Computed values of density and volume per atom for crystals that contain potassium

VASP calculations with PBE provided the density and volume per atom of the 9 crystals that contain potassium in the table. The column of mean atomic mass depends only on the formula of each crystal, not on the calculations.

```
crystal          density (g/cm³)  volume per atom (Å³)  mean atomic mass (u)
KH2 (R-3m)                   1.3                  18.1                  13.7
K4Sn (I-43m)                 1.5                  61.6                  55.0
K3NaTe2 (R-3m)               1.6                  67.9                  65.9
K3CO (Pm-3m)                 1.7                  28.6                  29.1
K2BO3 (P6/mmm)               1.8                  21.3                  22.8
KF (R-3m)                    2.4                  19.9                  29.0
KBr (NiAs type)              2.6                  37.9                  59.5
KMgF3 (C222_1)               3.0                  13.2                  24.1
KNbI2 (P4/mmm)               5.7                  27.9                  96.5
```

The volume per atom ranges from 13.2 Å³ for KMgF3 to 67.9 Å³ for K3NaTe2. The table shows a tendency for the mean atomic mass to rise with the volume per atom. Contrary to this tendency, the mean atomic mass of K4Sn (55.0 u) is lower than that of KNbI2 (96.5 u), even though the volume per atom of K4Sn (61.6 Å³) is larger than that of KNbI2 (27.9 Å³). Volumes calculated with PBE tend to exceed measured values by a small amount, so the resulting densities are somewhat low.